Calculated substitution energy and distance to the site's neighbours for antimony-doped crystals

For 13 antimony-doped crystals, HSE06 calculations in the unnamed plane-wave code yield the substitution energy and distance to the site's neighbours shown in the table.

```
crystal	crystal structure	defect	substitution energy (eV)	mean distance to neighbours (Å)
Ti2Sn	P6_3/mmc	Sb-doped, cell of 36 atoms	-0.14	2.906
IrSn2	fluorite	Sb-doped, cell of 24 atoms	-0.01	2.717
Bi	R-3m	Sb-doped, cell of 32 atoms	0.01	3.290
PtSn2	fluorite	Sb-doped, cell of 24 atoms	0.43	2.824
Pd2Si	P-62m	Sb-doped, cell of 27 atoms	0.53	2.708
MgCd2Hg2Te5	I-4m2	Sb-doped, cell of 30 atoms	1.40	2.745
Nb3S4	P6_3/m	Sb-doped, cell of 28 atoms	4.37	2.833
NbBr2O	–	Sb-doped, sheet, cell of 32 atoms	4.53	2.213
FeSi	CsCl type	Sb-doped, cell of 32 atoms	4.54	2.438
GaN	wurtzite	Sb-doped, cell of 36 atoms	5.02	2.250
Ba2Nb5O9	P4/mmm	Sb-doped, cell of 32 atoms	5.26	2.294
HfN	rock salt	Sb-doped, cell of 54 atoms	7.69	2.315
ZrO2	P2_1/c	Sb-doped, cell of 48 atoms	8.19	2.204
```

Crystals with a larger distance to the site's neighbours mostly have a lower substitution energy. The trend fails for Sb-doped Nb3S4 against Sb-doped IrSn2: Sb-doped Nb3S4 leads in distance to the site's neighbours (2.833 Å against 2.717 Å), but its substitution energy is higher (4.37 eV against -0.01 eV). The pair of Sb-doped HfN and Sb-doped NbBr2O likewise runs against the trend. Although Sb-doped HfN has a larger distance to the site's neighbours (2.315 Å, against 2.213 Å), its substitution energy is higher, at 7.69 eV compared with 4.53 eV for Sb-doped NbBr2O. The distance to the site's neighbours ranges from 2.204 Å for Sb-doped ZrO2 up to 3.290 Å for Sb-doped Bi.

All defects are neutral, and their energies refer to atoms exchanged with the pure elements.